Results for films with (110) faces: work function, surface energy and mean nearest-neighbour distance

PBEsol calculations in VASP gave the work function, surface energy and mean nearest-neighbour distance listed here for 11 films with (110) faces.

```
crystal,crystal structure,film,work function (eV),surface energy (J/m²),mean nearest-neighbour distance (Å)
AlCo(110),CsCl type,4.0 Å,4.79,2.5,2.45
NiSi(110),Pmmn,11.0 Å,4.84,1.1,2.31
RhPb(110),CsCl type,9.4 Å,4.27,0.5,2.77
FeNiB2(110),Amm2,5.2 Å,5.40,2.4,1.92
Sn(110),I4_1/amd,4.1 Å,4.44,0.6,2.94
Na3Bi(110),Fm-3m,16.1 Å,3.33,0.4,3.20
Al2CuIr(110),Cmme,6.4 Å,4.83,1.8,2.51
CsLaSi4(110),C222_1,6.7 Å,2.32,0.2,2.69
CuAu3(110),P4/mmm,4.1 Å,5.33,1.3,2.66
TiZn(110),CsCl type,10.9 Å,4.33,2.1,2.68
MoAs(110),I4_1md,5.9 Å,4.52,1.8,2.49
```

A tendency showed between work function and mean nearest-neighbour distance: as one rose, the other mostly fell. The comparison of CuAu3(110) with AlCo(110) ran the other way. With 5.33 eV against 4.79 eV, CuAu3(110) had the larger work function, yet its mean nearest-neighbour distance of 2.66 Å was larger than the 2.45 Å of AlCo(110). At the top of the range in mean nearest-neighbour distance stood Na3Bi(110) with 3.20 Å, and at the bottom FeNiB2(110) with 1.92 Å.